## Calculated values of formation energy, Fermi velocity and volume per atom across crystals that contain antimony

Using VASP at the PBE+D4 level, we calculated the formation energy, Fermi velocity and volume per atom of 7 crystals that contain antimony. The results are tabulated below.

```
crystal    structure  formation energy (eV/atom)  mean Fermi velocity (×10⁵ m/s)  volume per atom (Å³)
Li2AgSb      Heusler                     −0.4006                           6.380                 16.96
Li2CuSb      Heusler                     −0.2592                           6.455                 15.30
BiSb       rock salt                      0.0219                           7.261                 31.19
AlSb       NiAs type                      0.0289                           8.339                 22.93
BiSb       NiAs type                      0.0783                           7.350                 31.62
BiSb        wurtzite                      0.2168                           3.419                 40.42
BiSb     zinc blende                      0.3704                           5.576                 43.44
```

There is a broad tendency for a larger volume per atom to go with a higher formation energy. Compare Li2AgSb with Li2CuSb: the former has the larger volume per atom, at 16.96 Å³ against 15.30 Å³, but its formation energy of −0.4006 eV/atom is lower than the −0.2592 eV/atom of Li2CuSb. In terms of formation energy, the extremes are BiSb (zinc blende) (0.3704 eV/atom) and Li2AgSb (−0.4006 eV/atom). Averaged over the 4 crystals that contain bismuth, the formation energy is 0.1719 eV/atom. The remaining crystals average −0.2103 eV/atom.